### Crystals of space group C2: shear modulus, minimum optical phonon frequency and mean nearest-neighbour distance

Here we look at 12 crystals of space group C2. The table shows their shear modulus, minimum optical phonon frequency and mean nearest-neighbour distance. We calculated these values with PET-OMAD-S, using UPET.

| crystal | shear modulus (GPa) | min. optical phonon at Γ (cm⁻¹) | mean nearest-neighbour distance (Å) |
|---|---|---|---|
| CsRbTiI3Br3 | 5 | 12 | 2.8621 |
| W3Mo5 | 103 | 104 | 2.7135 |
| NaLiGe2 | 12 | 36 | 2.6786 |
| Nb4AsP3 | 89 | 129 | 2.5248 |
| TaNb3P4 | 97 | 124 | 2.5156 |
| MgHgSnSe2S2 | 14 | 41 | 2.4785 |
| SiGe4Sn | 32 | 28 | 2.4731 |
| In2Cu2Se3S | 21 | 56 | 2.3719 |
| ScInN2 | 105 | 132 | 2.2408 |
| In2B2SbAs2P | 47 | 75 | 2.1955 |
| Si3Ge3N8 | 119 | 177 | 1.7643 |
| Si2GeO6 | 33 | 120 | 1.6390 |

Let us start with the minimum optical phonon frequency. Si3Ge3N8 has the highest minimum optical phonon frequency in the table, at 177 cm⁻¹. CsRbTiI3Br3 has the lowest, at 12 cm⁻¹. There is a tendency in the table. Crystals with a higher minimum optical phonon frequency generally show a higher shear modulus. It holds for most crystals, but not necessarily for all. Be careful with this trend. For Nb4AsP3, the minimum optical phonon frequency is 129 cm⁻¹ and the shear modulus is 89 GPa. For W3Mo5, the minimum optical phonon frequency is 104 cm⁻¹ and the shear modulus is 103 GPa. Here the higher minimum optical phonon frequency comes with a shear modulus that is lower.